Crystals that contain platinum and their calculated degree of spin polarisation near the Fermi level, density of states near the Fermi level and net spin moment per atom

For 7 crystals that contain platinum, the degree of spin polarisation near the Fermi level, density of states near the Fermi level and net spin moment per atom were obtained from vdW-DF-cx calculations carried out in SIESTA, and the results are compiled below. The crystal structures were not relaxed in these calculations but taken from a prior relaxation with PBE. The mean atomic mass is not a calculated result but follows directly from the chemical formula.

\begin{tabular}{lrrrr}
\hline
crystal & degree of spin polarisation (\%) & mean atomic mass (u) & DOS within 0.2 eV of the Fermi level (states/eV per atom) & net moment per atom (μB) \\
\hline
MnFe4Ni3Pt2 (Pm) & 41.51 & 84.46 & 0.73 & 1.706 \\
MnPt3 (Cu3Au type) & 21.57 & 160.04 & 0.82 & 1.050 \\
CoNiPt (Imm2) & 62.86 & 104.24 & 1.00 & 0.934 \\
Fe3Pt (Cu3Au type) & 65.47 & 90.65 & 1.07 & 2.110 \\
CoNiPt (P2/m) & 61.23 & 104.24 & 1.19 & 0.936 \\
Ni3Pt2 (C2/m) & 65.03 & 113.25 & 1.53 & 0.556 \\
NiPt (WC type) & 75.48 & 126.89 & 1.83 & 0.520 \\
\hline
\end{tabular}

Among the crystals listed, NiPt exhibits the highest density of states near the Fermi level, at 1.83 states/eV per atom, while MnFe4Ni3Pt2 exhibits the lowest, at 0.73 states/eV per atom. A higher degree of spin polarisation near the Fermi level is generally accompanied by a higher density of states near the Fermi level, although the trend is not strict. This tendency is not followed by MnFe4Ni3Pt2 and MnPt3. Although the degree of spin polarisation near the Fermi level of MnFe4Ni3Pt2 is higher (41.51 % against 21.57 %), its density of states near the Fermi level of 0.73 states/eV per atom is lower than the 0.82 states/eV per atom of MnPt3. A close match in degree of spin polarisation near the Fermi level between Fe3Pt (65.47 %) and Ni3Pt2 (65.03 %) is not reflected in the density of states near the Fermi level, which amounts to 1.07 states/eV per atom and 1.53 states/eV per atom, respectively.